## Maximum atomic spin moment and band gap on the k-point mesh across crystals that contain potassium

Using VASP 6.6.1 at the r2SCAN level, we have calculated the maximum atomic spin moment and band gap on the k-point mesh of 13 crystals that contain potassium, and the table below sets them side by side. Before these calculations were made, the crystal structures had been relaxed with a different method, PBE+U. Gaps under 0.1 eV are given as zero.

| crystal | max. spin moment of an atom (μB) | gap on the k-point mesh (eV) |
|---|---|---|
| K2NaFe2F7 (Ccce) | 3.67 | 1.29 |
| Rb2KMn2O4 (Cmcm) | 3.47 | 0.00 |
| KLi2Mn6O12 (P-3) | 3.46 | 0.00 |
| Rb3KMn2O6 (P6_3/mcm) | 3.21 | 1.15 |
| K3Cr2Co2O8 (Pmmn) | 2.73 | 0.00 |
| K2Co3PdO6 (C2/m) | 2.58 | 0.81 |
| K2Nb4V2O13 (C2/m) | 2.38 | 0.10 |
| CsKV2F8 (P4/nmm) | 1.85 | 0.99 |
| Rb2KNi3F9 (P4/mmm) | 1.79 | 2.45 |
| K4NiCuF8 (P4/mmm) | 1.78 | 0.22 |
| K2V2Al2O7 (Cm) | 1.76 | 1.19 |
| KNi4O5F (Cmmm) | 1.49 | 0.00 |
| KBa2V3O10 (P4/mmm) | 0.00 | 0.28 |

Although the maximum atomic spin moment of Rb2KNi3F9, 1.79 μB, is close to that of K4NiCuF8, 1.78 μB, the band gap on the k-point mesh of the two is clearly different: 2.45 eV against 0.22 eV. The band gap on the k-point mesh does not appear to follow the maximum atomic spin moment in any clear way across this table. Splitting the table into the 9 crystals that contain oxygen and those that do not, we find mean values of the band gap on the k-point mesh of 0.39 eV and 1.24 eV respectively.